### Crystals of two elements: volume per atom and formation energy

For this report, 10 crystals of two elements were studied. Their volume per atom and formation energy, as calculated with PBEsol in GPAW, are shown in the table.

| crystal | structure | volume per atom (Å³) | formation energy (eV/atom) |
|---|---|---|---|
| W6C5 | C2/m | 10.779 | 0.05 |
| Mn3Ga | Fm-3m | 11.385 | 0.00 |
| PtRu3 | Pmm2 | 13.736 | 0.05 |
| PtRh | R-3m | 14.348 | 0.01 |
| Fe2Pb | P6_3/mmc | 15.189 | 0.53 |
| Ti2Mo3 | C2/m | 15.422 | -0.08 |
| Ag3Mo5 | C2/m | 15.799 | 0.50 |
| Al4Ga | C2/m | 16.478 | 0.01 |
| SiGe | Iba2 | 19.394 | 0.14 |
| WSe2 | P4_2/mnm | 20.902 | -0.11 |

WSe2 has the largest volume per atom in the table (20.902 Å³), while the smallest volume per atom belongs to W6C5 (10.779 Å³). No clear tendency links the formation energy to the volume per atom in these results.